Below are calculated values of the electron affinity and minimum direct gap for 9 films with (001) faces, obtained with AM05 in SIESTA.

```
crystal	crystal structure	film	electron affinity (eV)	minimum direct gap (eV)
Ta2ZnO6(001)	P4_2/mnm	13.7 Å	4.58	2.4
Sn(001)	diamond	11.6 Å, H-capped	4.22	0.4
Si(001)	diamond	4.1 Å, H-capped	3.41	2.4
RbReO4(001)	I4_1/a	16.2 Å	3.13	4.2
YNbO4(001)	P2/c	5.3 Å	2.95	4.0
AgAsO2(001)	C2	18.9 Å	2.75	2.5
MgS(001)	rock salt	10.4 Å	2.59	3.2
PbF2(001)	Pnma	3.9 Å	2.17	4.6
NaBr(001)	rock salt	11.9 Å	1.72	4.5
```

There is a general tendency for the minimum direct gap to be smaller where the electron affinity is larger. A counterexample is RbReO4(001), whose electron affinity (3.13 eV) is larger than that of AgAsO2(001) (2.75 eV) but whose minimum direct gap (4.2 eV) is larger than the value for AgAsO2(001) (2.5 eV).